**Results for crystals that contain antimony: volume per atom and Debye temperature**

Listed below are 8 crystals that contain antimony with their volume per atom and Debye temperature. All values were calculated with PET-MAD-S 1.6+D3(BJ) in UPET 0.3.1.

```
crystal,structure,volume per atom (Å³),elastic Debye temperature (K)
AgSbO3,Fd-3m,13.55,446.71
Li6SbAs,P4/nmm,15.21,418.07
NaSbF4,R-3m,13.93,360.24
Ga4SbAs3,Amm2,23.92,302.95
In4SbP3,Amm2,27.45,248.30
GaIn5Sb4P2,Cm,30.17,223.65
AlGa3In4Sb8,I-4m2,31.43,216.96
CsHgSb,P6_3/mmc,39.71,149.51
```

The Debye temperature ranges from 149.51 K for CsHgSb to 446.71 K for AgSbO3. A tendency can be seen for the Debye temperature to be lower where the volume per atom is larger. Against this tendency, Li6SbAs has a larger volume per atom than NaSbF4 (15.21 Å³ against 13.93 Å³) and still a higher Debye temperature (418.07 K against 360.24 K). For the 3 crystals that contain indium, the mean Debye temperature is 229.64 K. For the remaining ones, it is 335.50 K.